The band gap and formation energy shown here for 11 crystals that contain oxygen come from PBE calculations run in GPAW 26.7.0. Unlike the other columns, the mean atomic mass is simply worked out from each formula.

| crystal | structure | band gap (eV) | mean atomic mass (u) | formation energy (eV/atom) |
|---|---|---|---|---|
| FeNiO2 | P4/mmm | 0.00 | 37 | −0.651 |
| CrWO2 | P-6 | 0.00 | 67 | −0.747 |
| CuSnO2 | I4mm | 0.00 | 54 | −0.856 |
| IrRuW2O10 | Cm | 0.00 | 59 | −1.485 |
| MgIn2SnO6 | P-6m2 | 0.00 | 47 | −1.641 |
| SrNbAl2O6 | P4/mmm | 0.00 | 33 | −2.477 |
| LaCeNiO4 | I4mm | 0.00 | 57 | −2.528 |
| TaNbO4 | Cmmm | 0.00 | 56 | −2.555 |
| Sr2TaInO6 | P4/mmm | 0.84 | 57 | −2.569 |
| TiSi3O8 | P3m1 | 4.19 | 22 | −2.739 |
| LaScAl2O6 | P4/mmm | 1.95 | 33 | −3.013 |

Crystals with a higher formation energy tend to have a smaller band gap. Not every pair fits. The formation energy of TiSi3O8 is higher than that of LaScAl2O6 (−2.739 eV/atom against −3.013 eV/atom), and still the band gap of TiSi3O8 is larger (4.19 eV against 1.95 eV). At −0.651 eV/atom, the formation energy of FeNiO2 is the highest formation energy here. The lowest formation energy is that of LaScAl2O6, at −3.013 eV/atom.

Keep in mind that these results say nothing about whether each crystal can be made. Some are known only from calculations.